Table of density, volume per atom and net spin moment per atom for crystals that contain oxygen

This table gives the density, volume per atom and net spin moment per atom of 11 crystals that contain oxygen as calculated with PBEsol in SIESTA 5.4.2.

| crystal | structure | density (g/cm³) | volume per atom (Å³) | net moment per atom (μB) |
|---|---|---|---|---|
| Cs2CuO2 | I4/mmm | 4.838 | 24.805 | 0.20 |
| MoSO | half-Heusler | 5.860 | 13.602 | 0.67 |
| Ba2ZnReO6 | Fm-3m | 7.851 | 13.161 | 0.08 |
| Hf2TiTaO8 | P2 | 7.542 | 13.097 | 0.06 |
| Hf2TiVO8 | Pmm2 | 6.519 | 12.392 | 0.08 |
| MnFeBi2O6 | R3 | 8.934 | 11.612 | 0.70 |
| MgCo2O3 | Imm2 | 4.632 | 11.362 | 1.00 |
| HfV3O8 | C2/m | 6.154 | 10.328 | 0.25 |
| MgNi2O4 | spinel | 4.926 | 9.905 | 0.29 |
| MnZnO3 | I4/mcm | 5.975 | 9.355 | 0.00 |
| MnCoO2 | P-3m1 | 6.925 | 8.745 | 1.08 |

Of all crystals in the table, MnCoO2 has the largest net spin moment per atom, at 1.08 μB, and MnZnO3 the smallest, at 0.00 μB. The net spin moment per atom and the volume per atom show no clear relation in this table. A mean net spin moment per atom of 0.13 μB is found for the 3 crystals that contain hafnium, compared with 0.50 μB for all others.